### Calculated band gaps of crystals that contain barium

For 11 crystals that contain barium, we report the band gaps as obtained from calculations with HSE06@PBE, run in GPAW 26.7.0. The calculations start from crystal structures that had previously been relaxed with r2SCAN. Unlike the other columns, the mean atomic mass is not calculated in these runs. It is derived from the formula alone.

| crystal | band gap (eV) | mean atomic mass (u) |
|---|---|---|
| BaGa2Te4 (Cccm) | 1.2 | 112.45 |
| BaAu2O4 (I4_1/a) | 3.1 | 85.04 |
| BaCd2P2 (P-3m1) | 1.4 | 84.82 |
| Ba2NCl (R-3m) | 2.0 | 81.03 |
| BaCdPF (P4/nmm) | 1.9 | 74.93 |
| BaSrPb2O6 (Imm2) | 0.8 | 73.53 |
| Ba4PdO6 (R-3c) | 2.9 | 68.34 |
| Ba2LaSbO6 (R-3) | 5.9 | 63.13 |
| BaSrHfSnO6 (P2/m) | 5.2 | 61.81 |
| BaMoO4 (I4_1/a) | 5.9 | 49.55 |
| Ba2MgSO6 (Fm-3m) | 3.3 | 42.70 |

Looking at the mean atomic mass and the band gap side by side, one tends to fall as the other rises: a higher mean atomic mass mostly comes with a smaller band gap. One departure from this trend is BaAu2O4: its mean atomic mass of 85.04 u is higher than that of BaSrPb2O6 (73.53 u), yet its band gap, 3.1 eV, is larger than the 0.8 eV of BaSrPb2O6. The same kind of departure appears when Ba2LaSbO6 is compared with Ba2MgSO6. The mean atomic mass of Ba2LaSbO6 is higher, at 63.13 u versus 42.70 u, while its band gap is larger, at 5.9 eV versus 3.3 eV. Averaged over the 7 crystals that contain oxygen, the band gap is 3.9 eV. For the remaining crystals the mean is 1.6 eV.